Results for crystals that contain germanium: formation energies

For 9 crystals that contain germanium I calculated the formation energies with rVV10, using Quantum ESPRESSO. The results are in the table. Unlike the other columns, the mean atomic mass came from the formula alone.

```json
[
  {"crystal": "GeTe (Pnma)", "mean atomic mass (u)": 100.11, "formation energy (eV/atom)": -0.098},
  {"crystal": "GaGe2SbTe5 (P3m1)", "mean atomic mass (u)": 108.30, "formation energy (eV/atom)": -0.110},
  {"crystal": "GeBi2Te4 (R3m)", "mean atomic mass (u)": 143.00, "formation energy (eV/atom)": -0.175},
  {"crystal": "GeBi3SbTe7 (P3m1)", "mean atomic mass (u)": 142.88, "formation energy (eV/atom)": -0.186},
  {"crystal": "Ge4TeSe3 (R-3m)", "mean atomic mass (u)": 81.88, "formation energy (eV/atom)": -0.206},
  {"crystal": "GeS (NiAs type)", "mean atomic mass (u)": 52.34, "formation energy (eV/atom)": -0.294},
  {"crystal": "GeSb2S4 (R3m)", "mean atomic mass (u)": 63.48, "formation energy (eV/atom)": -0.351},
  {"crystal": "In3GeSbSe7 (P3m1)", "mean atomic mass (u)": 90.97, "formation energy (eV/atom)": -0.389},
  {"crystal": "InGe2SbS5 (P3m1)", "mean atomic mass (u)": 60.24, "formation energy (eV/atom)": -0.449}
]
```

Crystals with a higher mean atomic mass mostly had a higher formation energy as well. One exception was GeBi2Te4: its mean atomic mass was higher than that of GeTe (143.00 u against 100.11 u), yet its formation energy was lower (−0.175 eV/atom against −0.098 eV/atom). GeTe had the highest formation energy in the table (−0.098 eV/atom), and InGe2SbS5 had the lowest formation energy (−0.449 eV/atom).